Here we have 10 sheets that contain bismuth. Their ionisation energy and band gap were computed with rev-vdW-DF2, using Quantum ESPRESSO.

| crystal | form | ionisation energy (eV) | band gap (eV) |
|---|---|---|---|
| SrBiS2F | single layer | 5.40 | 0.8 |
| PbBi2Se4 | single layer | 6.21 | 1.0 |
| Bi2S3 | single layer | 6.61 | 1.1 |
| GeBi2Te4 | parallel, Te over Te | 5.27 | 0.9 |
| Sn2BiSb3Te8 | 2 layers | 4.95 | 0.4 |
| BiSbTeSe2 | single layer | 5.89 | 0.9 |
| Bi2Te3 | single layer | 5.58 | 1.0 |
| PbBi2Te4 | 2 layers | 5.20 | 0.6 |
| NbSn2BiO6 | single layer | 5.69 | 2.8 |
| BiSb5Te9 | 2 layers | 5.01 | 0.4 |

The 6 crystals that contain tellurium have a mean band gap of 0.7 eV, and the others one of 1.4 eV. If you compare crystals two at a time, the one with the larger band gap mostly also has the higher ionisation energy. The tendency does not hold for Bi2Te3 compared with BiSbTeSe2. Although the band gap of Bi2Te3 is larger, at 1.0 eV against 0.9 eV, its ionisation energy of 5.58 eV is lower than the 5.89 eV of BiSbTeSe2. Likewise, when we compare NbSn2BiO6 with PbBi2Se4, we see a larger band gap for NbSn2BiO6 (2.8 eV vs. 1.0 eV) together with a lower ionisation energy (5.69 eV vs. 6.21 eV).